## Crystals that contain silicon with their computed minimum optical phonon frequency and transverse speed of sound

For 7 crystals that contain silicon, the table gives the minimum optical phonon frequency and transverse speed of sound. These are calculated values, obtained with SevenNet-0 in SevenNet 0.13.0.

```
crystal               min. optical phonon at Γ (cm⁻¹)  transverse speed of sound (km/s)
SiO2 (rutile)                                  251.41                               7.1
PdRuSiGe (Pmn2_1)                               60.14                               2.1
Ti2Pt2SiGe (Pmn2_1)                             36.27                               1.4
Pd3IrSi3Ge (Pm)                                 62.37                               1.6
Y2Si3As4O3 (P-42_1m)                            51.21                               2.0
TaInSi2O8 (I-4m2)                              123.32                               3.7
Y2Si3P4O3 (P-42_1m)                             67.28                               2.9
```

As a rough rule in this set, the higher the minimum optical phonon frequency, the higher the transverse speed of sound, with some pairs breaking the pattern. A case that breaks the pattern is Pd3IrSi3Ge. Its minimum optical phonon frequency of 62.37 cm⁻¹ is higher than the 60.14 cm⁻¹ of PdRuSiGe, and yet its transverse speed of sound, at 1.6 km/s, is lower than the 2.1 km/s of PdRuSiGe.